## Calculated formation energy, band gap and volume per atom of crystals that contain oxygen

This entry covers 17 crystals that contain oxygen. Their formation energy, band gap and volume per atom were calculated with LDA, using CP2K.

| crystal | formation energy (eV/atom) | band gap (eV) | volume per atom (Å³) |
|---|---|---|---|
| TiBrO (Pmmn) | −2.543 | 0.00 | 16.9 |
| LaIn4Bi3O12 (Pm) | −1.820 | 2.69 | 13.6 |
| GeSO (P4/nmm) | −0.565 | 0.00 | 13.0 |
| CaSnO3 (R-3) | −2.500 | 3.25 | 13.0 |
| GaIn3Cu4O8 (C2/m) | −1.334 | 0.34 | 12.8 |
| V2ZnCdO7 (C2) | −2.187 | 2.27 | 12.5 |
| In4Si3O12 (I-43d) | −2.237 | 1.35 | 11.9 |
| SiGeCO6 (P2) | −1.916 | 4.92 | 11.8 |
| Al2SiPbO6 (P-3m1) | −2.332 | 0.00 | 10.9 |
| TiAl2PbO6 (P-3m1) | −2.665 | 0.00 | 10.8 |
| ScAl2InO6 (P-3m1) | −3.104 | 2.97 | 10.4 |
| GaMoO4 (Cmmm) | −2.143 | 0.00 | 10.3 |
| Zn2Al2GaInO8 (C2/m) | −2.384 | 2.56 | 10.2 |
| AlCuO2 (P4mm) | −1.536 | 0.00 | 10.1 |
| Zr2TiO6 (P-3m1) | −3.582 | 1.94 | 10.0 |
| ZnGeO3 (R-3) | −1.866 | 2.60 | 9.6 |
| Mg2ZnCuO4 (P4/mmm) | −1.996 | 0.00 | 9.2 |

Split the table into the 3 crystals that contain copper and the rest. The mean band gap is 0.11 eV for the first group and 1.75 eV for the second. In this set, the formation energy does not follow the band gap in any clear way.